**Calculated volume per atom and formation energy of crystals of space group P4/nmm**

The data set covers 11 crystals of space group P4/nmm. For each of them it gives the volume per atom and formation energy, calculated with LDA using GPAW 26.7.0.

| crystal | volume per atom (Å³) | formation energy (eV/atom) |
|---|---|---|
| RuWN | 11.097 | -0.29 |
| ScInN2 | 11.516 | -1.13 |
| TaWN | 11.987 | -1.01 |
| ScFeAsO | 12.953 | -1.92 |
| Ta2Cu3 | 13.553 | 0.08 |
| Be2Ge2Pb | 16.257 | 0.27 |
| YTiGe | 19.716 | -0.77 |
| BaZnAsF | 20.057 | -1.98 |
| SrZnSbF | 20.275 | -1.88 |
| BaZnSbF | 22.462 | -1.88 |
| YTiSn | 22.465 | -0.61 |

Sorting the entries by volume per atom does not put them in any recognisable order of formation energy. At the top end of the volume per atom range stands YTiSn with 22.465 Å³. The bottom end is RuWN with 11.097 Å³. BaZnSbF and YTiSn have nearly the same volume per atom (22.462 Å³ and 22.465 Å³) but clearly different formation energy: -1.88 eV/atom against -0.61 eV/atom.